Given below: outward shift of the neighbours, density of states near the Fermi level and maximum shift of a host atom of 10 point defects in crystals that contain copper. All values were calculated with PBEsol, using the unnamed code.

```
crystal	crystal structure	defect	mean outward shift of neighbours (Å)	DOS within 0.4 eV of the Fermi level (states/eV per atom)	max. shift of a host atom (Å)
Ba2Cu3O5	Cmmm	O vacancy (site 3 of 3), cell of 49 atoms	0.062	0.277	0.20
CuPd2Sn	Pmmm	Sn-on-Cu antisite (next to 2 Cu, 6 Pd and 4 Sn), cell of 32 atoms	0.076	0.477	0.18
In2CuO4	spinel	Cu vacancy, cell of 27 atoms	0.165	0.576	0.17
Al6Cu5Ir	Pmmm	Cu vacancy (next to 8 Al and 6 Cu), cell of 23 atoms	-0.036	0.259	0.14
Cu3SbTe4	I-42m	Cu vacancy (site 1 of 2), cell of 39 atoms	-0.128	0.431	0.13
Cu3Ag3Sn2	Pm	Sn-on-Ag antisite (site 1 of 3), cell of 32 atoms	0.058	0.250	0.13
Cu2AgSn	Cmcm	Ag-on-Cu antisite, cell of 32 atoms	0.040	0.281	0.08
Cu4Pt	Immm	Pt vacancy, cell of 34 atoms	-0.054	0.368	0.07
SrCu2Sb2	P4/nmm	Sr vacancy, cell of 29 atoms	-0.017	0.335	0.06
NbCuPd6	P4/mmm	Nb vacancy, cell of 31 atoms	-0.005	0.946	0.02
```

Range of the density of states near the Fermi level: from 0.250 states/eV per atom for the Sn-on-Ag antisite in Cu3Ag3Sn2 to 0.946 states/eV per atom for the Nb vacancy in NbCuPd6. In this table, density of states near the Fermi level and maximum shift of a host atom show no clear relation. Similar density of states near the Fermi level, different maximum shift of a host atom: the O vacancy in Ba2Cu3O5 has 0.277 states/eV per atom and 0.20 Å, the Ag-on-Cu antisite in Cu2AgSn has 0.281 states/eV per atom and 0.08 Å.